# Crystals of space group P6/mmm: density and volume per atom

Here we collect the density and volume per atom of 18 crystals of space group P6/mmm. The values come from calculations with PBE, run in the unnamed plane-wave code. The mean atomic mass is set by the formula of each crystal. The calculations do not affect it.

```
crystal   density (g/cm³)  mean atomic mass (u)  volume per atom (Å³)
MoBi2                11.2                   171                 25.47
ScTa2                11.3                   136                 19.91
Sc2AgAu3             10.0                   131                 21.86
SbBr                  5.6                   101                 30.15
ZnCd2Se3              4.0                    88                 36.08
BeHg2Si3              6.6                    82                 20.81
Na2Ta                 5.8                    76                 21.79
Cd3N2                 4.2                    73                 29.06
AlAs4                 4.9                    65                 22.03
Cu                    8.7                    64                 12.18
Se3S2                 4.7                    60                 21.27
Ti4Ru                 4.1                    59                 23.42
LiTaO2                5.4                    55                 16.84
BaTiO2                4.7                    54                 19.20
Ga2H                  5.4                    47                 14.38
Be5Ir                 7.5                    40                  8.81
Be4Se3                3.9                    39                 16.51
Mg2H3                 1.5                    10                 11.30
```

In most cases, a larger volume per atom comes with a higher mean atomic mass. Cd3N2 and ScTa2 break the pattern. The volume per atom is 29.06 Å³ for Cd3N2 and 19.91 Å³ for ScTa2. The mean atomic mass is 73 u for Cd3N2 and 136 u for ScTa2, so that of Cd3N2 is lower. Ti4Ru likewise goes against the tendency when set beside BeHg2Si3. Its volume per atom of 23.42 Å³ exceeds the 20.81 Å³ of BeHg2Si3. However, the mean atomic mass of Ti4Ru is lower: 59 u, against 82 u for BeHg2Si3. We can split the table in two. The 3 crystals that contain beryllium average 15.38 Å³ in volume per atom. The others average 21.66 Å³. With PBE, volumes tend to be slightly too large. The densities are then slightly too low.